For 10 films that contain silicon, the table shows work function and surface energy. These are results of PBE calculations run in GPAW.

```
crystal	crystal structure	film	work function (eV)	surface energy (J/m²)
SiC(11-20)	P3m1	7.7 Å	4.87	2.56
Ti2NiPtSi2(010)	Pmc2_1	7.2 Å	4.20	2.34
CoNiSiGe(010)	Pmn2_1	5.3 Å	4.71	1.96
Co2NiSi6(10-10)	P-3m1	13.1 Å	4.87	1.83
FeSi(10-10)	NiAs type	7.2 Å	4.55	1.60
CoNi2Si6(10-10)	P-3m1	13.2 Å	4.76	1.51
FeSi2(111)	fluorite	6.2 Å	5.06	1.31
Ti2SiC(100)	P2_1/m	4.7 Å	4.34	1.30
Pt2Si3(0001)	P6_3/mmc	6.0 Å	4.25	1.15
Si3Ge3SnC(010)	Cm	5.7 Å	4.75	0.78
```

In this set, the work function does not follow the surface energy in any clear way. The work function ranges from 4.20 eV for Ti2NiPtSi2(010) to 5.06 eV for FeSi2(111).